The table below lists the volume per atom and longitudinal speed of sound of 15 crystals of four elements, all calculated with MACE-MPA-0 in MACE.

```json
[
  {"crystal": "Al5InP4N2 (Pm)", "volume per atom (Å³)": 17.7, "longitudinal speed of sound (km/s)": 7.016},
  {"crystal": "La2AlFeO6 (P4/mmm)", "volume per atom (Å³)": 11.7, "longitudinal speed of sound (km/s)": 6.970},
  {"crystal": "Li10PNCl4 (Pm)", "volume per atom (Å³)": 16.3, "longitudinal speed of sound (km/s)": 5.692},
  {"crystal": "Ca4SeS3O12 (Pm)", "volume per atom (Å³)": 14.5, "longitudinal speed of sound (km/s)": 5.701},
  {"crystal": "V2Ga2CoRe3 (R3m)", "volume per atom (Å³)": 13.7, "longitudinal speed of sound (km/s)": 5.473},
  {"crystal": "ScIn3Cu4O8 (C2/m)", "volume per atom (Å³)": 14.1, "longitudinal speed of sound (km/s)": 5.270},
  {"crystal": "La2AlNiO6 (C2/m)", "volume per atom (Å³)": 11.6, "longitudinal speed of sound (km/s)": 5.635},
  {"crystal": "HfNb2CN2 (I4mm)", "volume per atom (Å³)": 11.4, "longitudinal speed of sound (km/s)": 6.942},
  {"crystal": "KLaZr2O6 (P4/mmm)", "volume per atom (Å³)": 14.5, "longitudinal speed of sound (km/s)": 7.196},
  {"crystal": "Na2HgSiO4 (C222_1)", "volume per atom (Å³)": 15.1, "longitudinal speed of sound (km/s)": 4.380},
  {"crystal": "Sr2HfPbO6 (Fm-3m)", "volume per atom (Å³)": 14.9, "longitudinal speed of sound (km/s)": 5.753},
  {"crystal": "Ca2Mg2CdO5 (Immm)", "volume per atom (Å³)": 12.2, "longitudinal speed of sound (km/s)": 7.219},
  {"crystal": "HfTaMoSi6 (P2)", "volume per atom (Å³)": 14.7, "longitudinal speed of sound (km/s)": 7.021},
  {"crystal": "Mg2HfSnO6 (R3)", "volume per atom (Å³)": 11.8, "longitudinal speed of sound (km/s)": 6.321},
  {"crystal": "MgCdGe2As4 (I-4)", "volume per atom (Å³)": 26.0, "longitudinal speed of sound (km/s)": 4.175}
]
```

The volume per atom does not follow the longitudinal speed of sound in any clear way in this set. Looking at the longitudinal speed of sound, the extremes are Ca2Mg2CdO5 at 7.219 km/s and MgCdGe2As4 at 4.175 km/s. Despite a very similar longitudinal speed of sound, 7.016 km/s and 6.970 km/s, the volume per atom of Al5InP4N2 (17.7 Å³) is clearly different from that of La2AlFeO6 (11.7 Å³).